In the table that follows, 14 crystals that contain antimony are listed together with their volume per atom, effective hole mass and formation energy, as calculated with PBE+D3(BJ) in CP2K.

```
crystal      structure  volume per atom (Å³)  hole mass (mₑ)  formation energy (eV/atom)
Ca4SbI5         I4/mmm                40.695            0.57                       -1.69
KNa2SbBr6         P4/m                36.015            0.47                       -1.28
Sb4TeSeS2I4         Pm                31.246            0.63                       -0.47
Ca8SbAsP2I4        P-1                30.240            0.58                       -1.56
Al4BiSb3          Pmm2                29.858            0.14                       -0.04
GaAlSb2             Cm                29.190            0.10                       -0.08
Al4Sb3As          Amm2                27.619            0.18                       -0.16
Sb2Se3            Pnma                26.847            0.39                       -0.24
Al3GaSbAs3        Ima2                24.437            0.19                       -0.30
Al4SbAs2P           Pm                23.609            0.36                       -0.37
Al5SbAs2P2         R3m                22.952            0.30                       -0.40
AlBSbAs            R3m                20.933            0.22                        0.07
AlB5Sb3N3           C2                18.494            0.34                        0.18
GaB5Sb3N3           C2                18.388            0.28                        0.20
```

A tendency is seen for the formation energy to decrease as the effective hole mass increases: crystals with a larger effective hole mass mostly show a lower formation energy. An exception is provided by AlB5Sb3N3 and Al4Sb3As. The effective hole mass is larger for AlB5Sb3N3, at 0.34 mₑ compared with 0.18 mₑ, yet the formation energy of AlB5Sb3N3 is higher, at 0.18 eV/atom compared with -0.16 eV/atom. A similar exception is presented by GaB5Sb3N3 relative to GaAlSb2. The effective hole mass of GaB5Sb3N3 is larger (0.28 mₑ against 0.10 mₑ), while its formation energy is higher, with 0.20 eV/atom compared with -0.08 eV/atom. Among the crystals listed, Sb4TeSeS2I4 has the largest effective hole mass, at 0.63 mₑ, whereas the smallest effective hole mass, 0.10 mₑ, belongs to GaAlSb2.